Listed below are the Debye temperature and maximum zone-centre phonon frequency without LO shift of 14 crystals of three elements, as calculated with PET-OMat-S using UPET 0.3.1.

| crystal | elastic Debye temperature (K) | max. phonon at Γ, no LO shift (cm⁻¹) |
|---|---|---|
| Hg7SeS6 (Imm2) | 168.3 | 255.53 |
| Ga2BiAs (P3m1) | 188.5 | 221.13 |
| Zn3Pt3Sn2 (Pm) | 194.7 | 205.42 |
| TiAlRu6 (Pmm2) | 319.4 | 320.55 |
| MgSiAs2 (Pna2_1) | 322.8 | 391.18 |
| Co3Cu3Pt2 (P4mm) | 347.2 | 243.98 |
| NiIrW2 (Pmmm) | 347.5 | 233.99 |
| Fe2NiPd (Pmm2) | 364.1 | 256.65 |
| TiCo2Mo (Cmmm) | 380.8 | 283.10 |
| CoNi2Pt (R-3m) | 402.2 | 282.58 |
| Ti3Al2Mo (P-3m1) | 417.9 | 353.96 |
| Al2NiCu (P2/m) | 427.2 | 386.59 |
| Co3RuSi8 (Cmmm) | 467.3 | 346.60 |
| MgTa2O6 (Cmmm) | 499.4 | 855.67 |

The maximum zone-centre phonon frequencies without LO shift and Debye temperatures in the table are broadly correlated: crystals with a higher maximum zone-centre phonon frequency without LO shift mostly show a higher Debye temperature. Counter to this tendency, the Debye temperature of MgSiAs2 (322.8 K) is lower than that of CoNi2Pt (402.2 K), even though the maximum zone-centre phonon frequency without LO shift of MgSiAs2 is higher (391.18 cm⁻¹ vs 282.58 cm⁻¹). The maximum zone-centre phonon frequency without LO shift of Hg7SeS6 is 255.53 cm⁻¹, close to the 256.65 cm⁻¹ of Fe2NiPd, whereas the Debye temperature is 168.3 K for Hg7SeS6 and 364.1 K for Fe2NiPd. Of the crystals listed, MgTa2O6 has the highest Debye temperature (499.4 K) and Hg7SeS6 the lowest Debye temperature (168.3 K).